**Computed minimum direct gaps for crystals that contain oxygen**

We report here the minimum direct gaps of 11 crystals that contain oxygen, as calculated at the mBJ level in VASP 6.6.1. Prior to these calculations, all structures were relaxed with PBEsol. The mean atomic mass is not a calculated quantity but follows directly from the chemical formula. Calculations of this kind do not show whether all of these crystals can be made, and some of them exist only on paper.

| crystal | structure | mean atomic mass (u) | minimum direct gap (eV) |
|---|---|---|---|
| RbAuO2 | Cmcm | 78.61 | 3.022 |
| KLaHf2O6 | Amm2 | 63.10 | 3.849 |
| ZrHf2Ge2O10 | R3m | 50.23 | 3.703 |
| Ga2SnO4 | Ama2 | 46.02 | 4.081 |
| HfTiMn2O6 | R3 | 43.22 | 2.234 |
| CsNaSeO4 | P-3m1 | 42.70 | 6.313 |
| ScInO3 | R3c | 41.55 | 4.794 |
| Li2BiAsO6 | R3 | 39.38 | 2.902 |
| SnSiO4 | Pmmm | 35.13 | 3.221 |
| Ti2GaCuO6 | R3 | 32.50 | 0.897 |
| Li2NbPO6 | R3 | 23.38 | 4.463 |

Values of the minimum direct gap range from 0.897 eV for Ti2GaCuO6 to 6.313 eV for CsNaSeO4. The data show no consistent trend linking the mean atomic mass to the minimum direct gap.